### Calculated Debye temperature, minimum optical phonon frequency, elastic constant C12 and Young's modulus for crystals that contain lithium

Below are the Debye temperature, minimum optical phonon frequency, elastic constant C12 and Young's modulus of 9 crystals that contain lithium, all calculated with PET-OMat-S using UPET.

| crystal | structure | elastic Debye temperature (K) | min. optical phonon at Γ (cm⁻¹) | C12 (GPa) | Young's modulus (GPa) |
|---|---|---|---|---|---|
| Li4SeS | R-3m | 444.4 | 107 | 20.23 | 66.29 |
| SrLi2Ga | R-3m | 196.9 | 77 | 23.77 | 22.43 |
| Li12ReMoN8 | P-4m2 | 660.9 | 144 | 46.95 | 158.84 |
| LiBeBi | P4/nmm | 193.3 | 23 | 21.23 | 41.11 |
| CaLi4MgSi2 | R3m | 443.2 | 109 | 14.23 | 51.18 |
| Li4MoO4 | I4/m | 487.6 | 181 | 65.19 | 88.11 |
| LiAl2Rh | Heusler | 446.2 | 200 | 105.52 | 133.78 |
| Li2NbBiO6 | R-3 | 504.1 | 118 | 54.74 | 175.64 |
| Li2TiCoAs2 | P-4m2 | 326.3 | 95 | 50.20 | 73.92 |

Of the crystals in the table, Li12ReMoN8 has the highest Debye temperature, at 660.9 K, and LiBeBi has the lowest Debye temperature, at 193.3 K. Crystals with a higher Young's modulus mostly have a higher Debye temperature as well. An exception to this is LiBeBi. Its Young's modulus (41.11 GPa) is higher than that of SrLi2Ga (22.43 GPa), yet its Debye temperature (193.3 K) is lower than the 196.9 K of SrLi2Ga.